The table lists the lattice parameter b and lattice parameter c of 6 crystals of space group Pbcn, calculated with SCAN in VASP 6.6.1.

```json
[
  {"crystal": "TiO2", "b (Å)": 5.5037, "c (Å)": 4.890},
  {"crystal": "HfO2", "b (Å)": 5.6955, "c (Å)": 5.170},
  {"crystal": "ZrO2", "b (Å)": 5.6885, "c (Å)": 5.216},
  {"crystal": "SnO2", "b (Å)": 5.7456, "c (Å)": 5.246},
  {"crystal": "Sc2O3", "b (Å)": 5.3389, "c (Å)": 5.481},
  {"crystal": "In2O3", "b (Å)": 5.5079, "c (Å)": 5.605}
]
```

At the extremes of lattice parameter c stand In2O3 with 5.605 Å and TiO2 with 4.890 Å. Sorting by lattice parameter b gives no clear order in lattice parameter c. In the series TiO2 4.890 Å, ZrO2 5.216 Å, HfO2 5.170 Å, one element moves down its group, but the lattice parameter c does not change in one direction.